# Change in volume per atom and distance to the site's neighbours across point defects in crystals that contain hafnium

We ran rVV10 in the unnamed plane-wave code on 14 point defects in crystals that contain hafnium. What came out is the change in volume per atom and distance to the site's neighbours you see in the table.

| crystal | crystal structure | defect | change in volume (%) | mean distance to neighbours (Å) |
|---|---|---|---|---|
| ZrHfO4 | P-4m2 | 12.5% Y | 1.0 | 2.26 |
| HfSe2 | CdI2 type | 25% Ru | -5.8 | 2.61 |
| ZrHfTiS6 | P3m1 | Se-doped, cell of 36 atoms | 0.7 | 2.62 |
| Hf3Te4S2 | P3m1 | As-doped, cell of 36 atoms | -0.7 | 2.65 |
| ZrHf2Se4S2 | Cm | As-doped, cell of 27 atoms | -0.9 | 2.69 |
| Hf2SnSe3S3 | P3m1 | Pb-doped, cell of 36 atoms | 0.9 | 2.73 |
| ZrHf3S8 | C2/m | 12.5% As | 0.4 | 2.75 |
| Zr2Hf3Se7S3 | P3m1 | Cl-doped, cell of 45 atoms | 0.1 | 2.76 |
| Hf3TaTeSe7 | P3m1 | Sb-doped, cell of 48 atoms | 2.1 | 2.81 |
| HfS2 | CdI2 type | Sr-doped, cell of 27 atoms | 2.2 | 2.85 |
| Hf2TeSeS2 | P3m1 | I-doped, cell of 24 atoms | -0.2 | 2.98 |
| HfTe2 | CdI2 type | I-doped, cell of 27 atoms | 0.6 | 3.04 |
| Hf3Te2 | I4/mmm | 16.7% Ti | -2.0 | 3.08 |
| HfIn2Se3 | P2_1/m | Zn-doped, cell of 24 atoms | -2.1 | 3.16 |

For the change in volume per atom, the two ends are Sr-doped HfS2 at 2.2 % and HfSe2 with 25% Ru at -5.8 %. In this set of crystals, the change in volume per atom and the distance to the site's neighbours don't show a clear connection.